# Results for nitrogen vacancies: density of states near the Fermi level, outward shift of the neighbours and defect formation energy

We calculated the density of states near the Fermi level, outward shift of the neighbours and defect formation energy of 14 nitrogen vacancies with r2SCAN in the unnamed plane-wave code and give the results in the table.

```
crystal    crystal structure                                               defect  DOS within 0.4 eV of the Fermi level (states/eV per atom)  mean outward shift of neighbours (Å)  defect formation energy (eV)
WN                  P6_3/mmc                          N vacancy, cell of 31 atoms                                                      0.331                                -0.041                           0.8
WMo3N4                 P-3m1   N vacancy (next to 3 Mo and 3 W), cell of 31 atoms                                                      0.387                                -0.019                           1.3
Nb2W2CN3                  Pm            N vacancy (site 1 of 3), cell of 23 atoms                                                      0.287                                -0.006                           3.4
ZrTi2N3               I4/mmm  N vacancy (next to 2 Ti and 4 Zr), cell of 29 atoms                                                      0.407                                 0.028                           3.3
HfTi7N4                 Amm2            N vacancy (site 1 of 3), cell of 23 atoms                                                      0.564                                 0.031                           4.6
Zr2Hf3N5                R-3m           N vacancy (next to 6 Zr), cell of 29 atoms                                                      0.302                                 0.046                           3.5
Hf2TiCN2              I4/mmm                          N vacancy, cell of 29 atoms                                                      0.272                                 0.051                           3.9
Ti6CN5                  C2/m            N vacancy (site 3 of 3), cell of 23 atoms                                                      0.378                                 0.062                           3.1
Zr6CN3                    R3            N vacancy (site 1 of 3), cell of 29 atoms                                                      0.577                                 0.065                           3.9
TiNbCN                   R3m                          N vacancy, cell of 27 atoms                                                      0.361                                 0.068                           2.2
Ti3Nb2CN4                 Cm            N vacancy (site 3 of 4), cell of 29 atoms                                                      0.390                                 0.078                           2.7
Ti2CN                   R-3m                          N vacancy, cell of 27 atoms                                                      0.291                                 0.082                           2.8
Ga2AsN                    Cm            N vacancy (site 1 of 4), cell of 31 atoms                                                      0.098                                 0.103                           2.0
In2CN                   R-3m                          N vacancy, cell of 27 atoms                                                      0.320                                 0.146                          -0.2
```

Of the crystals in the table, the N vacancy in HfTi7N4 has the highest defect formation energy, 4.6 eV, and the N vacancy in In2CN the lowest, -0.2 eV. In this table the outward shift of the neighbours and the defect formation energy show no clear relation. Averaged over the 3 crystals that contain hafnium, the defect formation energy is 4.0 eV. Over the rest it is 2.3 eV. Each defect is neutral, and its energy assumes that atoms are exchanged with the pure elements.